## Calculated outward shift of the neighbours, maximum shift of a host atom and maximum atomic spin moment of nitrogen vacancies

The following table holds calculated outward shift of the neighbours, maximum shift of a host atom and maximum atomic spin moment for 12 nitrogen vacancies. We run all calculations with PBEsol in GPAW.

<table>
<tr><th>crystal</th><th>crystal structure</th><th>defect</th><th>mean outward shift of neighbours (Å)</th><th>max. shift of a host atom (Å)</th><th>max. spin moment of an atom (μB)</th></tr>
<tr><td>Zr3Si3N8</td><td>R3</td><td>N vacancy (next to 1 Si), cell of 27 atoms</td><td>-0.10</td><td>0.518</td><td>0.19</td></tr>
<tr><td>AlBN2</td><td>R3m</td><td>N vacancy (next to 1 B), cell of 27 atoms</td><td>0.52</td><td>0.517</td><td>0.08</td></tr>
<tr><td>Al2B3N5</td><td>C2</td><td>N vacancy (site 1 of 3), cell of 29 atoms</td><td>0.05</td><td>0.415</td><td>0.07</td></tr>
<tr><td>Ge2N2O</td><td>Cmc2_1</td><td>N vacancy, cell of 29 atoms</td><td>-0.11</td><td>0.288</td><td>0.11</td></tr>
<tr><td>Si3Ge3N8</td><td>C2</td><td>N vacancy (site 3 of 4), cell of 27 atoms</td><td>-0.06</td><td>0.285</td><td>0.19</td></tr>
<tr><td>ZnSiN2</td><td>R3m</td><td>N vacancy (next to 1 Si), cell of 27 atoms</td><td>-0.01</td><td>0.276</td><td>0.14</td></tr>
<tr><td>Si5GeN8</td><td>Pm</td><td>N vacancy (site 2 of 8), cell of 27 atoms</td><td>-0.09</td><td>0.212</td><td>0.21</td></tr>
<tr><td>Si2GeN4</td><td>Cc</td><td>N vacancy (site 3 of 4), cell of 27 atoms</td><td>-0.04</td><td>0.171</td><td>0.20</td></tr>
<tr><td>Ge3N4</td><td>I-43d</td><td>N vacancy, cell of 27 atoms</td><td>-0.10</td><td>0.142</td><td>0.07</td></tr>
<tr><td>MgSiN2</td><td>I-42d</td><td>N vacancy, cell of 31 atoms</td><td>0.03</td><td>0.134</td><td>0.11</td></tr>
<tr><td>BN</td><td>wurtzite</td><td>N vacancy, cell of 35 atoms</td><td>0.03</td><td>0.091</td><td>0.12</td></tr>
<tr><td>Si3N4</td><td>I-43d</td><td>N vacancy, cell of 27 atoms</td><td>-0.07</td><td>0.079</td><td>0.10</td></tr>
</table>

Of all crystals in the table, the N vacancy in Zr3Si3N8 has the largest maximum shift of a host atom (0.518 Å) and the N vacancy in Si3N4 the smallest (0.079 Å). Across the table, maximum shift of a host atom and maximum atomic spin moment vary without a clear pattern between them. The N vacancy in Ge2N2O and the N vacancy in Si3Ge3N8 show that a similar maximum shift of a host atom (0.288 Å and 0.285 Å) can go with clearly different maximum atomic spin moments (0.11 μB and 0.19 μB).